**Crystals of space group P31m: calculated lattice parameter a and Young's modulus**

The table lists the lattice parameter a and Young's modulus of 14 crystals of space group P31m, which we calculate with GFN1-xTB in tblite 0.8.0.

```
crystal     a (Å)  Young's modulus (GPa)
Al6SbAs3P2   6.83                   78.3
Al5GaAs3P3   6.82                   86.2
YGa3In2N6    5.68                   60.3
In6As3P2N    7.14                   48.9
Si5SnC6      5.51                  294.2
In6SbAs2P3   7.41                   48.1
Cu6BrCl5     6.78                   34.4
Cu6Br5Cl     7.03                   32.8
Al3Ga2BAs6   6.71                   90.0
Al6As3P2N    6.61                   82.1
Ga6As3P2N    6.79                   89.3
Al5GaP6      6.81                   94.1
ZrSi5C6      5.60                  224.7
B6PN5        4.64                  650.4
```

Sorting the rows by Young's modulus shows that the lattice parameter a mostly drops along the way, so a higher Young's modulus tends to mean a smaller lattice parameter a. Al5GaP6 and YGa3In2N6 go against this tendency: Al5GaP6 has the higher Young's modulus (94.1 GPa against 60.3 GPa), yet its lattice parameter a is larger, 6.81 Å against 5.68 Å. Cu6Br5Cl gives the lowest Young's modulus we find in this table, 32.8 GPa, while B6PN5 gives the highest Young's modulus, 650.4 GPa.